MACE 0.3.16 was used to calculate Debye temperature, lattice parameter c and Young's modulus at the MACE-MPA-0 level for 6 crystals of space group Cmmm that contain carbon, and the table reports the values obtained.

```
crystal    elastic Debye temperature (K)   c (Å)  Young's modulus (GPa)
Zr6CN5                             652.6  4.6202                  367.5
Zr3HfC2N2                          669.3  3.2842                  454.8
Hf3TiC4                            610.2  3.2460                  473.7
HfTaNb2C4                          640.3  3.1932                  508.9
Ti2Cr2CN3                          706.6  2.9211                  297.2
V4CN3                              665.7  2.9098                  277.0
```

The highest Young's modulus in the table belongs to HfTaNb2C4 (508.9 GPa), the lowest to V4CN3 (277.0 GPa). Young's modulus and Debye temperature tend to move in opposite directions in this table. Zr3HfC2N2 and Zr6CN5 deviate from this tendency. Zr3HfC2N2 has the higher Young's modulus of the two (454.8 GPa against 367.5 GPa), yet its Debye temperature is higher than that of Zr6CN5 (669.3 K against 652.6 K). Averaged over the 3 crystals that contain hafnium, the Young's modulus is 479.1 GPa. Averaged over the rest, it is 313.9 GPa.